**Net spin moment per atom, Fermi velocity and density of states near the Fermi level of crystals of space group I4/mmm**

The 8 crystals of space group I4/mmm in the table come with their net spin moment per atom, Fermi velocity and density of states near the Fermi level. These are LAK results from VASP. We did not relax the structures again here. They had already been relaxed with PBEsol.

| crystal | net moment per atom (μB) | mean Fermi velocity (×10⁵ m/s) | DOS within 0.2 eV of the Fermi level (states/eV per atom) |
|---|---|---|---|
| Fe2NiPt | 1.8 | 5.43 | 0.531 |
| Fe2PdPt | 1.7 | 5.22 | 0.520 |
| FeNi2 | 1.4 | 5.15 | 0.570 |
| TiAg3 | 0.2 | 3.92 | 0.499 |
| Ni2Pt | 0.6 | 3.90 | 0.965 |
| VPd3 | 0.2 | 3.78 | 0.629 |
| TiAu2 | 0.2 | 3.31 | 0.432 |
| FeNi3 | 1.3 | 3.10 | 0.745 |

The mean net spin moment per atom is 1.6 μB for the 4 crystals that contain iron. It is 0.3 μB for all other entries. In this table, net spin moment per atom and Fermi velocity tend to rise together. An example against the trend: FeNi3 has a net spin moment per atom of 1.3 μB, TiAg3 one of 0.2 μB. The Fermi velocity of FeNi3 is 3.10 ×10⁵ m/s, which is lower than 3.92 ×10⁵ m/s for TiAg3.